# Band gap and formation energy for a set of crystals of space group C2/m that contain silver

Calculated band gap and formation energy are given for 8 crystals of space group C2/m that contain silver. The calculations used PBE and were run in Quantum ESPRESSO.

| crystal | band gap (eV) | formation energy (eV/atom) |
|---|---|---|
| Li2AgF3 | 2.134 | −2.23 |
| Na5Li2AgO4 | 1.060 | −1.09 |
| Mg2Ag5 | 0.000 | −0.18 |
| Al5Cu3Ag2 | 0.000 | −0.13 |
| Li2Ag5 | 0.000 | −0.11 |
| AgAu3Pd4 | 0.000 | −0.07 |
| InAg3 | 0.000 | −0.01 |
| TiAg | 0.000 | 0.07 |

The band gap and the formation energy broadly move in opposite directions: a larger band gap usually comes with a lower formation energy. Of the crystals listed, TiAg has the highest formation energy, at 0.07 eV/atom, and Li2AgF3 the lowest, at −2.23 eV/atom. The 3 crystals that contain lithium have a mean formation energy of −1.14 eV/atom. For the others the mean is −0.06 eV/atom.